### Change in volume per atom and distance to the site's neighbours across phosphorus-doped crystals

We collect here the change in volume per atom and distance to the site's neighbours of 12 phosphorus-doped crystals. r2SCAN calculations in the unnamed code provide every value.

| crystal | crystal structure | defect | change in volume (%) | mean distance to neighbours (Å) |
|---|---|---|---|---|
| Ca3SnO | Pm-3m | P-doped, cell of 40 atoms | -1.5 | 3.375 |
| YB6 | Pm-3m | P-doped, cell of 56 atoms | 2.7 | 1.886 |
| Si6GeC | R3m | P-doped, cell of 32 atoms | -0.2 | 2.064 |
| Si | C2/m | P-doped, cell of 32 atoms | -0.7 | 2.344 |
| In2Ge2O7 | Fd-3m | P-doped, cell of 44 atoms | 4.2 | 2.292 |
| Ge2Sn | P3m1 | P-doped, cell of 24 atoms | 0.1 | 2.557 |
| Ge | P6_3/mmc | P-doped, cell of 32 atoms | 0.2 | 2.437 |
| Li2MnO3 | C2/m | P-doped, cell of 36 atoms | 5.5 | 2.291 |
| IrO2 | P4_2/mnm | P-doped, cell of 24 atoms | -3.4 | 1.763 |
| Cu2GeTeS2 | Imm2 | P-doped, cell of 30 atoms | 0.0 | 2.248 |
| AlAs | wurtzite | P-doped, cell of 48 atoms | -0.5 | 2.394 |
| SiGe4 | I-4m2 | P-doped, cell of 30 atoms | 0.2 | 2.428 |

The distance to the site's neighbours and the change in volume per atom show no clear relation in this table.